**Maximum atomic spin moments for crystals of space group C2/m that contain oxygen**

Calculations with r2SCAN in VASP 6.6.1 supplied the maximum atomic spin moments shown here for 20 crystals of space group C2/m that contain oxygen. Before the calculations, each structure was relaxed with PBE+U. The mean atomic mass needs no calculation beyond the formula itself. These calculations leave open whether each crystal can be made. Some are known only on paper.

```
crystal,max. spin moment of an atom (μB),mean atomic mass (u)
Ba5Cr5O14,2.8,48.8
Sr2VIrO6,0.0,51.4
Li4Mn3O6F,3.8,22.0
LiCr2Te2O10,2.6,35.1
Rb2K4Fe2O5,3.5,39.9
Ba2CoB2O6,2.7,41.0
KNiSO4,1.8,27.7
Sr2MnFe2O6,3.9,39.8
VTl5O5,0.0,104.8
V7SbO12,2.0,33.5
TaCo3Ag2O8,2.8,50.1
Na4V2O7,0.0,23.5
CrGe2Sn7O20,2.1,44.9
Sr2Mn7Hg3O14,3.8,53.3
K2FeTe2O6,3.6,44.1
Li4V3FeO8,4.0,22.8
MnCr2Se2O10,4.6,31.8
SrCr2O5,2.8,34.0
VNi3AsO8,1.7,33.1
V2RhMoO8,1.6,35.7
```

Sorted by maximum atomic spin moment, the crystals fall in no recognizable order of mean atomic mass. Crystals that contain manganese, 4 in all, reach a mean maximum atomic spin moment of 4.0 μB. The remaining ones come to 2.1 μB.